For 6 films that contain lead, I give the band gap and mean nearest-neighbour distance below. These are calculated values, obtained with PBE as implemented in Quantum ESPRESSO.

| crystal | crystal structure | film | band gap (eV) | mean nearest-neighbour distance (Å) |
|---|---|---|---|---|
| Cd2Pb3(0001) | – | 15 Å, Cd at the surface | 0.0 | 3.46 |
| Na2CdPb(110) | F-43m | 10.6 Å | 0.0 | 3.16 |
| CaMn2Pb2(100) | I4/mmm | 4.5 Å | 0.0 | 2.92 |
| MgPb(001) | C2/m | 16.1 Å | 0.0 | 3.19 |
| Cs2PbCl6(111) | Fm-3m | 12.5 Å | 1.5 | 2.83 |
| LiPbIO(010) | C2/m | 4.1 Å | 3.1 | 2.11 |

The mean nearest-neighbour distance and the band gap tend to move in opposite directions in this table. The mean nearest-neighbour distance is largest for Cd2Pb3(0001) and smallest for LiPbIO(010), at 3.46 Å and 2.11 Å respectively.